**Crystals of space group Cc that contain germanium: lattice parameter b, lattice parameter c, volume per atom and band gap**

The table below lists the lattice parameter b, lattice parameter c, volume per atom and band gap of 7 crystals of space group Cc that contain germanium, all calculated with PBEsol in the unnamed code.

<table>
<tr><th>crystal</th><th>b (Å)</th><th>c (Å)</th><th>volume per atom (Å³)</th><th>band gap (eV)</th></tr>
<tr><td>Si3Ge2SnN8</td><td>14.134</td><td>5.8901</td><td>12.1</td><td>2.71</td></tr>
<tr><td>Ni3PdGe4</td><td>10.850</td><td>6.8023</td><td>13.8</td><td>0.00</td></tr>
<tr><td>NiPd3Ge4</td><td>11.298</td><td>7.0313</td><td>15.2</td><td>0.00</td></tr>
<tr><td>ZrSi3Ge2N8</td><td>14.243</td><td>5.9379</td><td>12.2</td><td>2.90</td></tr>
<tr><td>Si3GeSn2N8</td><td>14.339</td><td>5.9473</td><td>12.7</td><td>1.97</td></tr>
<tr><td>HfSi3Ge2N8</td><td>14.207</td><td>5.9305</td><td>12.1</td><td>2.96</td></tr>
<tr><td>Si3Ge3N8</td><td>13.870</td><td>5.7783</td><td>11.5</td><td>3.23</td></tr>
</table>

The lattice parameter c and the volume per atom mostly move together in this table, with a larger lattice parameter c usually meaning a larger volume per atom. NiPd3Ge4 has the largest volume per atom in the table, at 15.2 Å³. The smallest volume per atom belongs to Si3Ge3N8, at 11.5 Å³.